Calculations with MACE-MPA-0 in MACE gave the volume per atom and formation energy of the 10 crystals that contain oxygen shown below. Mean atomic mass is determined by the formula and was not calculated.

| crystal | volume per atom (Å³) | formation energy (eV/atom) | mean atomic mass (u) |
|---|---|---|---|
| NaYC2O6 (C2) | 12.5 | −2.2847 | 23.2 |
| Na2RuO3 (C2/m) | 11.7 | −1.4415 | 32.5 |
| SnSiO4 (P321) | 19.9 | −2.1866 | 35.1 |
| HfTi3O8 (P2) | 11.0 | −3.3026 | 37.5 |
| La2Ti2O7 (Fd-3m) | 13.1 | −3.4551 | 44.1 |
| LaY3O6 (R-3) | 15.6 | −3.6301 | 50.2 |
| Zr2Hf2NbO10 (R-3m) | 11.1 | −3.3447 | 52.8 |
| Hf3GeO8 (Pm-3m) | 10.5 | −2.9961 | 61.3 |
| Ta3GeO8 (I-42m) | 11.6 | −2.5147 | 62.0 |
| ZrHf2Pb3O9 (Amm2) | 14.8 | −2.6834 | 80.9 |

The volume per atom and the mean atomic mass show no evident connection here. With almost equal volumes per atom, 11.7 Å³ for Na2RuO3 and 11.6 Å³ for Ta3GeO8, the two crystals still differ markedly in mean atomic mass: 32.5 u against 62.0 u.